The lattice parameter a, maximum zone-centre phonon frequency without LO shift and formation energy below are computed values. We got them with rev-vdW-DF2 in CP2K, for 8 crystals with the rock-salt structure.

```
crystal  a (Å)  max. phonon at Γ, no LO shift (cm⁻¹)  formation energy (eV/atom)
NbC       4.49                                   518                       -0.63
LaSe      6.10                                   182                       -2.01
ZrC       4.69                                   421                       -1.00
HfC       4.63                                   428                       -1.15
ScN       4.50                                   295                       -2.22
ZrN       4.60                                   494                       -1.96
VC        4.15                                   547                       -0.56
TiC       4.32                                   521                       -0.99
```

The formation energy runs from -2.22 eV/atom for ScN up to -0.56 eV/atom for VC. Put the formation energy next to the maximum zone-centre phonon frequency without LO shift. Mostly, when one goes up, so does the other. But look at ZrC and ZrN. ZrC has the higher formation energy, -1.00 eV/atom against -1.96 eV/atom. Yet its maximum zone-centre phonon frequency without LO shift is lower: 421 cm⁻¹ against 494 cm⁻¹. Take TiC -0.99 eV/atom, ZrC -1.00 eV/atom, HfC -1.15 eV/atom. One element swaps for the next one down the group. The formation energy falls each time.